This table contains calculated values of surface energy, band gap, mean nearest-neighbour distance and density of states near the Fermi level for 8 films that contain yttrium. All calculations were done in Quantum ESPRESSO 7.5 using PBEsol.

```json
[
  {"crystal": "LaY(11-20)", "crystal structure": "WC type", "film": "7.2 Å", "surface energy (J/m²)": 0.95, "band gap (eV)": 0.000, "mean nearest-neighbour distance (Å)": 3.4664, "DOS within 0.2 eV of the Fermi level (states/eV per atom)": 1.64},
  {"crystal": "Y2In(10-10)", "crystal structure": "P6_3/mmc", "film": "9.2 Å", "surface energy (J/m²)": 1.19, "band gap (eV)": 0.000, "mean nearest-neighbour distance (Å)": 3.0917, "DOS within 0.2 eV of the Fermi level (states/eV per atom)": 0.96},
  {"crystal": "Y2C(11-20)", "crystal structure": "R-3m", "film": "7.1 Å", "surface energy (J/m²)": 1.37, "band gap (eV)": 0.000, "mean nearest-neighbour distance (Å)": 2.2784, "DOS within 0.2 eV of the Fermi level (states/eV per atom)": 0.92},
  {"crystal": "YCo2Ge2(100)", "crystal structure": "I4/mmm", "film": "5.9 Å", "surface energy (J/m²)": 2.06, "band gap (eV)": 0.000, "mean nearest-neighbour distance (Å)": 2.4014, "DOS within 0.2 eV of the Fermi level (states/eV per atom)": 0.90},
  {"crystal": "YAuPb(110)", "crystal structure": "half-Heusler", "film": "9.5 Å", "surface energy (J/m²)": 1.19, "band gap (eV)": 0.000, "mean nearest-neighbour distance (Å)": 2.8655, "DOS within 0.2 eV of the Fermi level (states/eV per atom)": 0.49},
  {"crystal": "YNiC2(010)", "crystal structure": "Amm2", "film": "9.0 Å", "surface energy (J/m²)": 2.41, "band gap (eV)": 0.000, "mean nearest-neighbour distance (Å)": 1.7885, "DOS within 0.2 eV of the Fermi level (states/eV per atom)": 0.41},
  {"crystal": "YSb(110)", "crystal structure": "rock salt", "film": "8.7 Å", "surface energy (J/m²)": 1.15, "band gap (eV)": 0.000, "mean nearest-neighbour distance (Å)": 2.9998, "DOS within 0.2 eV of the Fermi level (states/eV per atom)": 0.25},
  {"crystal": "YP(001)", "crystal structure": "rock salt", "film": "22.4 Å", "surface energy (J/m²)": 0.85, "band gap (eV)": 0.000, "mean nearest-neighbour distance (Å)": 2.7779, "DOS within 0.2 eV of the Fermi level (states/eV per atom)": 0.11}
]
```

YNiC2(010) has the highest surface energy (2.41 J/m²) and YP(001) the lowest (0.85 J/m²). A higher surface energy usually goes together with a smaller mean nearest-neighbour distance in this table. The trend is broken by Y2In(10-10) and YP(001). With 1.19 J/m², Y2In(10-10) has a higher surface energy than YP(001) with 0.85 J/m², but the mean nearest-neighbour distance of Y2In(10-10) (3.0917 Å) is larger than that of YP(001) (2.7779 Å).